Computed density and mean nearest-neighbour distance of selected crystals of space group P6_222

We calculated the density and mean nearest-neighbour distance of 18 crystals of space group P6_222 with r2SCAN, using the unnamed code. The results are collected in the table. The mean atomic mass is given by the formula of each crystal and was not computed.

```
crystal  mean atomic mass (u)  density (g/cm³)  mean nearest-neighbour distance (Å)
MoPb2                   170.1            12.80                                2.969
WSn2                    140.4            12.00                                2.903
WAs2                    111.2            11.40                                2.704
TaGe2                   108.7            11.26                                2.659
ZnTe                     96.5             6.18                                2.691
CdSe                     95.7             6.20                                2.684
NbGe2                    79.4             8.15                                2.669
TaSi2                    79.0             9.11                                2.566
TaAl2                    78.3             7.83                                2.709
NbGa2                    77.5             7.71                                2.676
GeSe2                    76.9             3.68                                2.386
ZnSe                     72.2             5.81                                2.494
TiGe2                    64.4             6.78                                2.670
Al2Sn                    57.6             4.77                                2.932
TaVSi4                   57.4             7.03                                2.525
MoC2                     40.0             7.58                                2.139
VSi2                     35.7             4.75                                2.471
TiO2                     26.6             2.25                                1.808
```

As a rule, the mean nearest-neighbour distance is larger where the mean atomic mass is higher, though the rule is not strict. The tendency does not hold for TaGe2 and Al2Sn. With 108.7 u against 57.6 u, TaGe2 has the higher mean atomic mass, but with 2.659 Å against 2.932 Å, its mean nearest-neighbour distance is smaller. The mean nearest-neighbour distance ranges from 1.808 Å for TiO2 to 2.969 Å for MoPb2.